For 10 crystals that contain oxygen, the minimum optical phonon frequency, minimum direct gap and refractive index given below were obtained from r2SCAN calculations performed with the unnamed plane-wave code.

| crystal | min. optical phonon at Γ (cm⁻¹) | minimum direct gap (eV) | long-wavelength refractive index |
|---|---|---|---|
| V2MoO8 (Cmm2) | -134.3 | 1.72 | 2.4 |
| Ta2MoO8 (Cmm2) | -331.9 | 1.92 | 2.3 |
| MgTaNbO6 (P-42_1m) | -66.1 | 2.87 | 2.2 |
| CsNbO3 (P4mm) | 88.8 | 3.00 | 2.0 |
| BiBrO (Pnma) | 32.4 | 3.31 | 2.4 |
| TeO2 (P2_12_12_1) | 53.8 | 3.67 | 2.1 |
| ThO2 (Pnma) | 60.4 | 4.02 | 2.2 |
| Li3VO4 (Pmn2_1) | 145.1 | 4.52 | 1.8 |
| ScAlO3 (R3c) | 241.9 | 5.38 | 2.0 |
| YAlO3 (R-3c) | 32.2 | 5.72 | 2.0 |

The minimum optical phonon frequency tends to be lower where the refractive index is higher, although the trend is not strict. An exception is ThO2: its refractive index (2.2) is higher than that of YAlO3 (2.0), yet its minimum optical phonon frequency (60.4 cm⁻¹) is higher than that of YAlO3 (32.2 cm⁻¹).

Imaginary phonon frequencies appear in the table with a negative sign. A structure with at least one such frequency is not stable in the form considered.